**Band gap, volume per atom and density for a set of crystals that contain cadmium**

Listed below are 10 crystals that contain cadmium with their band gap, volume per atom and density. The values were calculated in the unnamed plane-wave code at the r2SCAN level.

```
crystal      structure  band gap (eV)  volume per atom (Å³)  density (g/cm³)
Mg2CdO3         P2_1/m          2.635                10.605              5.5
CaCdF4          P4/mmm          4.978                13.234              4.8
ZnCd2O3           Imm2          0.228                14.617              6.4
CdO           P6_3/mmc          0.176                15.320              7.0
Cd2TeS          P4/mmm          0.000                24.393              6.5
CdPbSeS         P4/mmm          0.000                25.048              7.1
MgCd5As4         P-42m          0.000                25.490              5.8
NaCdSb            Pnma          0.431                26.933              5.3
Cd2TeSe             Cm          0.833                31.942              5.6
Cd2Pb2Te3Se       P3m1          1.550                39.022              5.9
```

Crystals with a higher density mostly had a smaller band gap. One counterexample was ZnCd2O3, whose density of 6.4 g/cm³ was higher than that of MgCd5As4, at 5.8 g/cm³. Its band gap, 0.228 eV, was nevertheless larger than the 0.000 eV found for MgCd5As4. The values for Cd2Pb2Te3Se and NaCdSb did not follow the tendency either. The density was 5.9 g/cm³ for Cd2Pb2Te3Se and 5.3 g/cm³ for NaCdSb, so it was higher for Cd2Pb2Te3Se, and yet the band gap of Cd2Pb2Te3Se, at 1.550 eV, was larger than the 0.431 eV of NaCdSb.